### Table of maximum gap near the Fermi level, change in volume per atom and distance to the site's neighbours for point defects in crystals that contain scandium

The following table gives maximum gap near the Fermi level, change in volume per atom and distance to the site's neighbours for 11 point defects in crystals that contain scandium, as calculated by VASP 6.6.1 at the PBE level.

```
crystal     crystal structure                      defect  max. gap near the Fermi level (eV)  change in volume (%)  mean distance to neighbours (Å)
ScAl2Ga3N6               P31m                    11.1% Pb                                 1.4                  3.23                           2.2919
ScAlGa2N4                P3m1  Sn-doped, cell of 32 atoms                                 1.8                  3.14                           2.1230
ScPO4                I4_1/amd  As-doped, cell of 36 atoms                                 4.0                  1.98                           1.7030
YScIn2N4                   Cm                    12.5% Pb                                 0.7                  1.75                           2.4853
YScN2                    P3m1  Cd-doped, cell of 36 atoms                                 0.5                  1.13                           2.4754
ScGaCu2O4               P-3m1  Zn-doped, cell of 32 atoms                                 1.4                  0.79                           2.1498
ScInN2                   R-3m  Hf-doped, cell of 28 atoms                                 1.8                  0.58                           2.2319
LiScS2                   P3m1  As-doped, cell of 36 atoms                                 0.5                 -0.03                           2.6287
ScAlIn2N4               P-42m  Si-doped, cell of 32 atoms                                 1.3                 -0.29                           1.7986
ScGaIn2O6                  R3  Mo-doped, cell of 40 atoms                                 2.4                 -0.32                           2.1366
YSc2In2N5                R-3m  Al-doped, cell of 30 atoms                                 1.3                 -2.30                           2.1958
```

There is no evident relation between change in volume per atom and maximum gap near the Fermi level among these crystals. Mean change in volume per atom: -0.12 % for the 5 crystals that contain indium, 1.71 % for the rest.